## Computed formation energy, maximum zone-centre phonon frequency without LO shift, bulk modulus and shear modulus of crystals that contain scandium

Below are formation energy, maximum zone-centre phonon frequency without LO shift, bulk modulus and shear modulus for 11 crystals that contain scandium. Every value comes from SevenNet-0 calculations done in SevenNet.

| crystal | formation energy (eV/atom) | max. phonon at Γ, no LO shift (cm⁻¹) | bulk modulus (GPa) | shear modulus (GPa) |
|---|---|---|---|---|
| ScAlN2 (P4/mmm) | -1.456 | 647.36 | 243.2 | 141.89 |
| Sc3AlO6 (R3) | -3.408 | 642.76 | 181.3 | 84.65 |
| Sc2InN3 (P-3m1) | -1.217 | 569.09 | 175.3 | 84.39 |
| Y6ScInN8 (C2/m) | -1.499 | 546.43 | 156.7 | 82.54 |
| MgSc4ZnO8 (F-43m) | -3.130 | 595.60 | 140.3 | 62.88 |
| MgScGaO4 (R3m) | -2.729 | 642.12 | 149.0 | 60.53 |
| ScGaCu2O4 (Imm2) | -1.867 | 715.16 | 136.8 | 41.89 |
| ScInCu2O4 (C2/m) | -1.788 | 660.85 | 127.7 | 32.06 |
| LuScPCl (R3m) | -1.547 | 300.28 | 38.6 | 23.74 |
| ScNi2Ge2 (I4/mmm) | -0.616 | 262.30 | 128.2 | 21.95 |
| LiSc4Pb (P-6m2) | -0.125 | 200.26 | 54.9 | 8.30 |

There is a general tendency for a higher shear modulus to come with a higher bulk modulus. An exception is MgSc4ZnO8 against MgScGaO4. Its shear modulus is higher (62.88 GPa against 60.53 GPa), yet its bulk modulus is lower (140.3 GPa against 149.0 GPa).

Looking down the shear modulus column, the values run from 8.30 GPa for LiSc4Pb to 141.89 GPa for ScAlN2. Those that contain nitrogen, 3 in number, average a shear modulus of 102.94 GPa. For the other crystals the mean is 42.00 GPa.